# Calculated elastic constant C13 and elastic constant C11 for crystals of space group P3m1

For 15 crystals of space group P3m1, elastic constant C13 and elastic constant C11 were calculated with PET-OMat-S, using UPET. The results are collected below.

| crystal | C13 (GPa) | C11 (GPa) |
|---|---|---|
| Cs3SbAsCl9 | 6.15 | 16.3 |
| Li2ZnSi3 | 23.93 | 131.4 |
| SrGeP2 | 25.69 | 33.1 |
| Si5Ge5Sn2 | 26.83 | 121.3 |
| Si2Sn | 28.37 | 117.2 |
| Cd6TeSe4S | 28.90 | 68.0 |
| Mg2Cd4Se3S3 | 34.52 | 71.4 |
| Ge4SnC3 | 43.59 | 166.6 |
| PtSnPb4C4 | 46.13 | 133.6 |
| Al2Ga2PN3 | 78.65 | 233.8 |
| CdCuO2 | 88.45 | 117.4 |
| AlGa2B3N6 | 97.08 | 379.8 |
| AlInB2N4 | 97.53 | 242.0 |
| Sc4AlGa3N8 | 107.92 | 242.1 |
| CrWMo2N4 | 155.08 | 501.3 |

Elastic constant C13 and elastic constant C11 mostly change together, with higher elastic constants C13 going along with higher elastic constants C11. The trend does not always hold. Cd6TeSe4S has a higher elastic constant C13 than Li2ZnSi3 (28.90 GPa against 23.93 GPa), yet its elastic constant C11 is lower: 68.0 GPa compared with 131.4 GPa.

The tendency likewise fails for Mg2Cd4Se3S3 and Si5Ge5Sn2. With 34.52 GPa against 26.83 GPa, Mg2Cd4Se3S3 has the higher elastic constant C13, while its elastic constant C11 (71.4 GPa) is lower than that of Si5Ge5Sn2 (121.3 GPa). CrWMo2N4 has the highest elastic constant C11 in the table (501.3 GPa), and Cs3SbAsCl9 has the lowest elastic constant C11 (16.3 GPa). Splitting the table by whether the crystals contain nitrogen gives a mean elastic constant C11 of 319.8 GPa for those 5 and 97.6 GPa for the others.